Calculations with PET-OMat-S, carried out in UPET 0.3.1, provide the density and mean nearest-neighbour distance of the 9 crystals that contain germanium listed below. It should be kept in mind that the mean atomic mass follows from the composition and was not calculated.

```
crystal        structure  density (g/cm³)  mean nearest-neighbour distance (Å)  mean atomic mass (u)
Si3Ge2Sn            Imm2             4.05                                 2.46                  58.0
Li4InAgGe2          R-3m             5.04                                 2.70                  49.5
Ge15Sn              P3m1             5.07                                 2.51                  75.5
Mn2SiGe             P2_1             6.97                                 2.36                  52.6
TiPdGe      half-Heusler             7.12                                 2.58                  75.6
CoNiSiGe          Pmn2_1             7.15                                 2.31                  54.6
VMoGe4            P2_1/m             7.66                                 2.59                  72.9
HfWSi2Ge2             C2             9.96                                 2.61                  94.0
W3Si5Ge               Cm            10.11                                 2.62                  85.0
```

The density ranges from 4.05 g/cm³ for Si3Ge2Sn to 10.11 g/cm³ for W3Si5Ge. A tendency is apparent: where the mean atomic mass is higher, the density is usually higher as well. This does not hold for Ge15Sn and CoNiSiGe. The mean atomic mass is 75.5 u for Ge15Sn and 54.6 u for CoNiSiGe, whereas the density is 5.07 g/cm³ for Ge15Sn and 7.15 g/cm³ for CoNiSiGe, so that the density of Ge15Sn is lower. The atoms of Ge15Sn take up more room than those of CoNiSiGe, at 24.745 Å³ per atom compared with 12.685 Å³. This is why Ge15Sn is the less dense of the two even though its atoms are heavier. A further exception concerns Si3Ge2Sn and Mn2SiGe: Si3Ge2Sn has the higher mean atomic mass (58.0 u against 52.6 u), yet its density (4.05 g/cm³) is lower than that of Mn2SiGe (6.97 g/cm³). Si3Ge2Sn is less dense than Mn2SiGe although its atoms are heavier. The reason is that they take up more room, with a volume per atom of 23.809 Å³ against 12.548 Å³.

The calculations say nothing about whether these crystals can be made, and some of them have so far existed only on paper.